# Comparison of crystals of space group Cmmm by mean nearest-neighbour distance and density

The 20 crystals of space group Cmmm in the table were treated with PET-OMat-S in UPET, and their mean nearest-neighbour distance and density are given as calculated. The column of mean atomic mass is fixed by the composition and does not depend on the calculations.

\begin{tabular}{lrrr}
\hline
crystal & mean atomic mass (u) & mean nearest-neighbour distance (Å) & density (g/cm³) \\
\hline
ZrTiNb2B8 & 34.3 & 1.999 & 6.061 \\
ZrFeH2 & 37.3 & 1.903 & 6.900 \\
ZrTi3S8 & 40.9 & 2.393 & 3.279 \\
MoTe3O12 & 41.9 & 1.907 & 4.997 \\
MnFe2Co & 56.4 & 2.444 & 8.300 \\
Fe3Ni & 56.6 & 2.442 & 8.233 \\
CdFe4PbB4 & 58.6 & 2.125 & 8.646 \\
AlCo2Mo & 60.2 & 2.556 & 7.974 \\
TaAl3 & 65.5 & 2.741 & 6.584 \\
Mn3Co2RuGe6 & 68.3 & 2.470 & 7.564 \\
NbAsSe4 & 80.6 & 2.600 & 5.282 \\
CoAg & 83.4 & 2.659 & 9.430 \\
FeNi2Pt & 92.1 & 2.591 & 12.274 \\
MgW & 104.1 & 2.727 & 10.100 \\
Ag3Pd & 107.5 & 2.879 & 10.470 \\
MnCr2Ni2Pt3 & 107.7 & 2.640 & 13.271 \\
Pd2Ir & 135.0 & 2.719 & 14.986 \\
VW3 & 150.6 & 2.677 & 16.118 \\
TaNb2W3 & 153.0 & 2.769 & 14.846 \\
W5Mo & 169.2 & 2.752 & 17.440 \\
\hline
\end{tabular}

Ordered by mean nearest-neighbour distance, the crystals fall roughly into the same order of mean atomic mass. TaAl3 is an exception: its mean nearest-neighbour distance is larger than that of MnCr2Ni2Pt3 (2.741 Å against 2.640 Å), yet its mean atomic mass is lower (65.5 u against 107.7 u).

Comparing Ag3Pd with VW3 gives a further deviation, since Ag3Pd combines the larger mean nearest-neighbour distance (2.879 Å, against 2.677 Å for VW3) with the lower mean atomic mass (107.5 u, against 150.6 u). At the top of the mean nearest-neighbour distance scale stands Ag3Pd with 2.879 Å, at the bottom ZrFeH2 with 1.903 Å. With a mean nearest-neighbour distance of 2.727 Å, MgW nearly matches W5Mo at 2.752 Å, yet the mean atomic mass differs markedly, 104.1 u against 169.2 u.